Overview of band gap, density and mean nearest-neighbour distance in crystals that contain tin

This table collects calculated band gap, density and mean nearest-neighbour distance for 11 crystals that contain tin, obtained with PBEsol+D3(BJ) in GPAW. Values of mean atomic mass follow from each formula and are not outputs of the calculations.

```
crystal       structure  band gap (eV)  density (g/cm³)  mean atomic mass (u)  mean nearest-neighbour distance (Å)
ZnSnP2            I-42d          0.947              4.7                    62                               2.3763
In2CdSnAs4        I-42m          0.000              5.8                    95                               2.5993
Si3Sn2C            P321          0.562              4.8                    56                               2.0569
In2CdSnAs2P2       Fmm2          0.169              5.4                    84                               2.5360
Cu2SnS3              Cc          0.000              5.0                    57                               2.2737
Ag2AuSn           P-3m1          0.000             12.3                   133                               2.8429
SnGeSiC          Pmn2_1          0.000              5.4                    58                               2.0689
Sn2SbI             P3m1          0.000              5.6                   122                               3.0219
AuSn          NiAs type          0.000             12.1                   158                               2.7886
SnC                P3m1          0.967              7.0                    65                               2.1614
Cu2ZnSnSe4          I-4          0.000              5.9                    78                               2.3966
```

Crystals with a higher mean atomic mass mostly have a higher density as well, though not without exception. The tendency does not hold for Sn2SbI and SnC. With 122 u against 65 u, Sn2SbI leads in mean atomic mass, while its density of 5.6 g/cm³ is lower than the 7.0 g/cm³ of SnC. Density is mean atomic mass divided by volume per atom. For Sn2SbI the volume per atom is 35.825 Å³, for SnC it is 15.565 Å³. This larger volume more than offsets the heavier atoms of Sn2SbI, which makes Sn2SbI the less dense crystal. The density ranges from 4.7 g/cm³ for ZnSnP2 to 12.3 g/cm³ for Ag2AuSn.